Listed here are 8 crystals that contain yttrium together with their densities. The values were computed with r2SCAN in the unnamed plane-wave code. Mean atomic masses follow from the formulas alone and are not part of the computed results.

| crystal | density (g/cm³) | mean atomic mass (u) |
|---|---|---|
| Y2AlRe2Sb (Amm2) | 9.20 | 116.50 |
| YMgAu (P-62m) | 7.74 | 103.39 |
| TbYGa4 (P6/mmm) | 6.97 | 87.79 |
| Y4Cu4Se3SO4 (I4mm) | 6.09 | 58.92 |
| Cs2YAgF6 (Fm-3m) | 4.88 | 57.66 |
| LaYGa2O6 (R32) | 6.75 | 46.33 |
| LaYGa2O6 (P4/mmm) | 6.81 | 46.33 |
| YAl3B2N6 (P3m1) | 3.55 | 22.96 |

Of all entries, Y2AlRe2Sb has the highest density (9.20 g/cm³) and YAl3B2N6 the lowest (3.55 g/cm³). In general, the density is higher where the mean atomic mass is higher. One departure from this concerns Y4Cu4Se3SO4 and LaYGa2O6 (P4/mmm). Although the mean atomic mass of Y4Cu4Se3SO4 is higher, at 58.92 u against 46.33 u, its density is lower, at 6.09 g/cm³ against 6.81 g/cm³. Density is the mean atomic mass divided by the volume per atom. The atoms of Y4Cu4Se3SO4 are heavier than those of LaYGa2O6 (P4/mmm), but each occupies 16.1 Å³, against 11.3 Å³. The larger volume per atom is therefore why Y4Cu4Se3SO4 is the less dense crystal.